## Computed values: Fermi velocity, density of states near the Fermi level and elastic constant C11 of crystals that contain copper

The unnamed code was used with r2SCAN to calculate the Fermi velocity, density of states near the Fermi level and elastic constant C11 of 8 crystals that contain copper. The table gives the results.

| crystal | mean Fermi velocity (×10⁵ m/s) | DOS within 0.2 eV of the Fermi level (states/eV per atom) | C11 (GPa) |
|---|---|---|---|
| AlCuAg2 (P3m1) | 9.0 | 0.26 | 158.6 |
| InCu2Sb (P-6m2) | 10.2 | 0.29 | 129.3 |
| AlCuAg2 (I-4m2) | 10.7 | 0.30 | 120.4 |
| Al2CuRh (Heusler) | 8.9 | 0.33 | 205.1 |
| CoCu3 (Cu3Au type) | 5.1 | 0.43 | 207.8 |
| TiAlCu2 (P4mm) | 3.9 | 0.58 | 169.0 |
| CuAgRhIr (P3m1) | 4.0 | 0.87 | 363.2 |
| Cu2RhIr (P3m1) | 3.8 | 0.90 | 415.8 |

Crystals with a higher elastic constant C11 mostly have a lower Fermi velocity. CoCu3 is an exception. Its elastic constant C11 is higher than that of TiAlCu2, 207.8 GPa against 169.0 GPa. Yet its Fermi velocity is higher, 5.1 ×10⁵ m/s against 3.9 ×10⁵ m/s. Of the crystals listed, 3 contain rhodium. Their elastic constant C11 averages 328.0 GPa, against 157.0 GPa for the others.